# A survey of substitution energy, distance to the site's neighbours, change in volume per atom and maximum gap near the Fermi level in point defects in crystals that contain oxygen

All entries in the table below, the substitution energy, distance to the site's neighbours, change in volume per atom and maximum gap near the Fermi level of 9 point defects in crystals that contain oxygen, are results of calculations with r2SCAN performed in VASP.

```
crystal    crystal structure                      defect  substitution energy (eV)  mean distance to neighbours (Å)  change in volume (%)  max. gap near the Fermi level (eV)
SrTiO3                I4/mcm   W-doped, cell of 40 atoms                      9.17                             1.94                 0.979                               1.958
SnO2                    Pa-3  As-doped, cell of 24 atoms                      7.14                             2.26                 9.373                               0.576
AlIn3O6                   R3  Hg-doped, cell of 40 atoms                      5.18                             2.33                 0.750                               1.833
MgZnO2                    Pm  Sn-doped, cell of 24 atoms                      4.64                             2.25                 4.144                               0.938
MgWO4                   P2/c  In-doped, cell of 24 atoms                      4.17                             2.16                 3.078                               3.562
MgHfIn2O6              P-3m1  Bi-doped, cell of 40 atoms                      3.19                             2.42                 2.956                               1.034
Na2MoO4               spinel   V-doped, cell of 28 atoms                      1.45                             1.72                −0.818                               3.972
Ta2O5                   Cmmm  Nb-doped, cell of 28 atoms                      0.62                             2.00                −0.033                               2.501
AgReO4                I4_1/a  Mo-doped, cell of 24 atoms                     −0.23                             1.79                −3.236                               1.990
```

The distance to the site's neighbours and the maximum gap near the Fermi level broadly run against each other: where the distance to the site's neighbours is larger, the maximum gap near the Fermi level is usually smaller. A counterexample is provided by Hg-doped AlIn3O6 and Sn-doped MgZnO2. With a distance to the site's neighbours of 2.33 Å, Hg-doped AlIn3O6 lies above Sn-doped MgZnO2 at 2.25 Å, but its maximum gap near the Fermi level, at 1.833 eV, is larger than the 0.938 eV found for Sn-doped MgZnO2. The pair of In-doped MgWO4 and W-doped SrTiO3 also runs against the trend. The distance to the site's neighbours of In-doped MgWO4 is larger, at 2.16 Å compared with 1.94 Å for W-doped SrTiO3, but its maximum gap near the Fermi level of 3.562 eV is larger than the 1.958 eV found for W-doped SrTiO3. In this set, no crystal exceeds V-doped Na2MoO4 in maximum gap near the Fermi level (3.972 eV), and none falls below As-doped SnO2 (0.576 eV).

The defects are neutral, and their energies refer to atoms exchanged with the pure elements.